Distance to the site's neighbours and change in volume per atom of point defects in crystals that contain bismuth

For each of 11 point defects in crystals that contain bismuth the table gives distance to the site's neighbours and change in volume per atom from PET-OMAD-S calculations run in UPET 0.3.1.

\begin{tabular}{lrrrr}
\hline
crystal & crystal structure & defect & mean distance to neighbours (Å) & change in volume (\%) \\
\hline
Ba2Ag2BiP & P-6m2 & 12.5\% Cs & 3.64 & 1.93 \\
Li2ZrRh4Bi & R-3m & 25\% Ag & 2.98 & 5.92 \\
Mg4GaBi & R-3m & 14.3\% Pb & 2.96 & -0.35 \\
TlBiSeS & R3m & Cd-doped, cell of 28 atoms & 2.89 & -2.22 \\
InAu2Bi & P-6m2 & 12.5\% Ag & 2.88 & -0.69 \\
Cu2AuBi3 & P-3m1 & 25\% Li & 2.86 & 0.86 \\
BiSbTe3 & C2/m & 8.33\% P & 2.84 & -4.34 \\
Ga2BiSb & R3m & 25\% Te & 2.77 & 0.03 \\
In3Bi3S8 & R-3m & Cd-doped, cell of 28 atoms & 2.73 & 2.55 \\
La2BiO2 & I4/mmm & 10\% C & 2.37 & 3.66 \\
BaBiO3 & C2/m & 16.7\% C & 2.23 & 1.27 \\
\hline
\end{tabular}

A plot of change in volume per atom against distance to the site's neighbours for these crystals would show scatter rather than a trend. Although Cu2AuBi3 with 25% Li and BiSbTe3 with 8.33% P almost match in distance to the site's neighbours, at 2.86 Å and 2.84 Å, their changes in volume per atom differ clearly, at 0.86 % and -4.34 %.